# Crystals that contain cobalt compared by formation energy, volume per atom and net spin moment per atom

We report here the formation energy, volume per atom and net spin moment per atom of 10 crystals that contain cobalt. Each value comes from an LDA calculation run in the unnamed plane-wave code.

```
crystal       structure  formation energy (eV/atom)  volume per atom (Å³)  net moment per atom (μB)
Co4Ni3Cu           Pmmm                       0.065                 10.16                      1.03
Mn2FeCoB4            Pm                      −0.493                  7.63                      0.57
Be5CoO6              Cm                      −2.603                  7.31                      0.25
FeCo5Pd2           P3m1                       0.095                 11.33                      1.36
FeCoNi             Imm2                       0.025                 10.23                      1.46
La4Mn3Co5Ge4        R3m                      −0.320                 17.58                      0.38
Co2Ni2Pd           I4mm                       0.060                 10.97                      0.98
Fe3CoNiPt          P3m1                      −0.011                 11.30                      1.63
MnCoNiPt           Pmmm                      −0.087                 11.48                      1.01
CoNiCu2            P4mm                       0.046                 10.44                      0.48
```

In this table, the volume per atom and the formation energy show no clear relation to each other.

As LDA usually yields slightly smaller volumes than measured, the resulting densities are slightly higher than measured ones. It should be kept in mind that these calculations do not establish whether each crystal can actually be made. Some are known only as computed structures.